We calculated the band gap, Debye temperature and volume per atom of 9 crystals that contain oxygen with PBE+D3(BJ), using VASP. The results are collected in the table.

| crystal | structure | band gap (eV) | elastic Debye temperature (K) | volume per atom (Å³) |
|---|---|---|---|---|
| SrO | rock salt | 3.27 | 438 | 17.2 |
| SiO2 | P3_221 | 5.82 | 553 | 12.7 |
| YAlO3 | P3m1 | 2.84 | 433 | 12.0 |
| ZnO | zinc blende | 0.65 | 381 | 12.1 |
| Li2MgO2 | P-3m1 | 5.24 | 932 | 8.3 |
| CdO | rock salt | 0.00 | 346 | 13.3 |
| ZnO | P4_2/mnm | 0.77 | 349 | 12.7 |
| SrMg3O4 | Pm-3m | 2.06 | 693 | 11.9 |
| ZnO | rock salt | 0.81 | 491 | 10.0 |

If one sorts the crystals by band gap, the Debye temperature mostly increases along with it: a larger band gap tends to come with a higher Debye temperature. One exception is SrO. Its band gap is larger than that of SrMg3O4 (3.27 eV against 2.06 eV), and still its Debye temperature, at 438 K, is lower than that of SrMg3O4, at 693 K. Another such case is YAlO3 compared with ZnO (rock salt). The band gap of YAlO3, 2.84 eV, is larger than the 0.81 eV found for ZnO (rock salt), yet the Debye temperature of YAlO3 (433 K) is lower than that of ZnO (rock salt) (491 K). Of the crystals in the table, Li2MgO2 has the highest Debye temperature (932 K) and CdO the lowest (346 K). A band gap from PBE+D3(BJ) is usually an underestimate of the measured one.